For 13 crystals of space group R3, the table gives the mean nearest-neighbour distance and band gap as calculated with PBEsol in VASP. The mean atomic mass needs no calculation, since the formula fixes it.

| crystal | mean nearest-neighbour distance (Å) | mean atomic mass (u) | band gap (eV) |
|---|---|---|---|
| MgZr2ZnO6 | 2.03 | 36.81 | 4.326 |
| Ti3VO6 | 1.98 | 29.05 | 0.000 |
| Ti2MnFeO6 | 1.93 | 30.25 | 0.000 |
| VIn3O6 | 2.04 | 49.14 | 0.000 |
| Ru4SiSn3 | 2.51 | 98.56 | 0.000 |
| Pd4TeSe7 | 2.52 | 92.17 | 0.000 |
| ScGa2BiO6 | 2.00 | 48.94 | 2.970 |
| Al4CuPt3 | 2.55 | 94.59 | 0.000 |
| Li2TaVS6 | 2.30 | 43.81 | 0.358 |
| MgZnSiGeO6 | 1.85 | 28.64 | 3.584 |
| Co3IrSi4 | 2.33 | 60.17 | 0.000 |
| Hf2CdCuO6 | 2.06 | 62.89 | 0.000 |
| Lu3YO6 | 2.19 | 70.98 | 3.730 |

As a rule, where the mean atomic mass is higher, the mean nearest-neighbour distance is larger too. One departure is seen for VIn3O6, whose mean atomic mass of 49.14 u is higher than the 43.81 u of Li2TaVS6, while its mean nearest-neighbour distance of 2.04 Å is smaller than the 2.30 Å of Li2TaVS6. Lu3YO6 and Co3IrSi4 likewise go against it. With 70.98 u, Lu3YO6 has a higher mean atomic mass than Co3IrSi4 with 60.17 u, yet the mean nearest-neighbour distance of Lu3YO6 (2.19 Å) is smaller than that of Co3IrSi4 (2.33 Å). Al4CuPt3 shows the largest mean nearest-neighbour distance in the table, at 2.55 Å, while MgZnSiGeO6 has the smallest, at 1.85 Å. The calculations do not establish that each crystal can be made, and a few of them exist only on paper.